The values in the table below are the distance to the site's neighbours and change in volume per atom of 10 silicon-doped crystals, calculated with LDA using GPAW.

```
crystal    crystal structure                      defect  mean distance to neighbours (Å)  change in volume (%)
BAs                 P6_3/mmc  Si-doped, cell of 48 atoms                           1.9269                  -1.3
B3SbAs2                 Imm2  Si-doped, cell of 30 atoms                           2.0352                  -0.5
AlIn2AsP2               P3m1  Si-doped, cell of 24 atoms                           2.5150                  -0.5
In2AsP                  P3m1  Si-doped, cell of 36 atoms                           2.5182                  -0.2
Ga2AsP                 P-4m2  Si-doped, cell of 32 atoms                           2.3631                  -0.2
Al4GaP5                  I-4  Si-doped, cell of 30 atoms                           2.4024                   0.9
CaF2                fluorite  Si-doped, cell of 24 atoms                           2.3549                   1.2
Ge3N4                   P31c  Si-doped, cell of 28 atoms                           2.2955                   2.3
C                    diamond  Si-doped, cell of 54 atoms                           1.7165                   3.1
B2SbAs                   R3m  Si-doped, cell of 28 atoms                           2.4003                   3.1
```

A similar distance to the site's neighbours does not guarantee a similar change in volume per atom: Si-doped Al4GaP5 and Si-doped B2SbAs have distances to the site's neighbours of 2.4024 Å and 2.4003 Å but changes in volume per atom of 0.9 % and 3.1 %. As far as this table goes, the change in volume per atom shows no clear dependence on the distance to the site's neighbours. Among the crystals that contain arsenic, of which there are 6, the mean change in volume per atom comes to 0.1 %. The other crystals have a mean of 1.9 %.